We calculated the elastic constant C44, Young's modulus and volume per atom of 6 crystals of space group Pa-3. The method was MACE-MPA-0. The program was MACE 0.3.16. The results are collected in the table below.

| crystal | C44 (GPa) | Young's modulus (GPa) | volume per atom (Å³) |
|---|---|---|---|
| AlSb | 22.7 | 59.16 | 27.781 |
| AlAs | 37.0 | 87.52 | 21.817 |
| AlP | 41.0 | 105.41 | 19.312 |
| HfO2 | 89.7 | 273.88 | 11.516 |
| NbO2 | 52.3 | 165.54 | 11.237 |
| AlN | 100.8 | 281.91 | 10.109 |

The order by elastic constant C44 matches the order by Young's modulus. This holds for every crystal in the table. Let us start with the elastic constant C44. AlN has the highest elastic constant C44 in the table, at 100.8 GPa. AlSb has the lowest, at 22.7 GPa.